For 9 crystals of space group P2_1/m, the density and volume per atom were calculated with SevenNet-l3i5 in SevenNet and collected in the table below. The column of mean atomic masses was obtained from the formulas, not from the calculations.

```
crystal  density (g/cm³)  mean atomic mass (u)  volume per atom (Å³)
ZrTiS4              3.81                  44.6                  19.4
HfVO4               4.33                  48.9                  18.8
PbSO3               6.13                  57.5                  15.6
TiTaSi4             6.36                  56.9                  14.8
Ni2SiGe             7.04                  54.5                  12.9
Pd2SiGe             8.15                  78.4                  16.0
Ni3Te2              8.19                  86.3                  17.5
Co4SiGe             8.34                  56.1                  11.2
Pt2SiGe            12.52                 122.7                  16.3
```

A higher density mostly went together with a higher mean atomic mass. Compared with PbSO3, Ni2SiGe had a higher density, 7.04 g/cm³ against 6.13 g/cm³, but a lower mean atomic mass, 54.5 u against 57.5 u, contrary to the tendency. The volume per atom was 15.6 Å³ for PbSO3 and 12.9 Å³ for Ni2SiGe. This difference accounted for PbSO3 being the less dense crystal despite its heavier atoms. The tendency did not hold for Co4SiGe and Pd2SiGe either. Of the two, Co4SiGe had the higher density (8.34 g/cm³, against 8.15 g/cm³ for Pd2SiGe), and yet the mean atomic mass of Co4SiGe, 56.1 u, was lower than the 78.4 u of Pd2SiGe. Down the group, the density rose at every step: Ni2SiGe 7.04 g/cm³, Pd2SiGe 8.15 g/cm³, Pt2SiGe 12.52 g/cm³. The 4 crystals that contain germanium had a mean density of 9.01 g/cm³, the others a mean of 5.76 g/cm³. Of the crystals listed, Pt2SiGe had the highest density, 12.52 g/cm³, and ZrTiS4 had the lowest density, 3.81 g/cm³.